## Table of effective electron mass, minimum direct gap and effective hole mass for crystals that contain tellurium

The table below lists the effective electron mass, minimum direct gap and effective hole mass of 9 crystals that contain tellurium. All values were calculated with PBEsol+D3 in GPAW 26.7.0. Before these calculations, the structures had been relaxed with another method, r2SCAN+D3(BJ).

```
crystal	structure	electron mass (mₑ)	minimum direct gap (eV)	hole mass (mₑ)
Te2H16C11	P-1	2.56	0.785	1.19
Al2TeSe	P-6m2	0.52	1.075	0.35
BiTeI	P6_3mc	0.32	1.237	0.71
CdPbTe2	R3m	0.28	0.871	0.40
BiTeBr	Pnma	0.25	1.135	1.49
Ga2TeS	R3m	0.20	0.656	0.38
BiSbTeSe2	R3m	0.13	0.512	0.27
Bi3SbTe6	Cm	0.10	0.342	0.13
AlSnTe3	P-31m	0.08	0.697	0.48
```

- Broadly, the minimum direct gap follows the effective hole mass: a larger effective hole mass mostly goes with a larger minimum direct gap.
- AlSnTe3 and Al2TeSe show an exception. The effective hole mass is larger for AlSnTe3 (0.48 mₑ, against 0.35 mₑ for Al2TeSe), yet the minimum direct gap of AlSnTe3 is smaller: 0.697 eV against 1.075 eV.
- The minimum direct gap ranges from 0.342 eV for Bi3SbTe6 to 1.237 eV for BiTeI.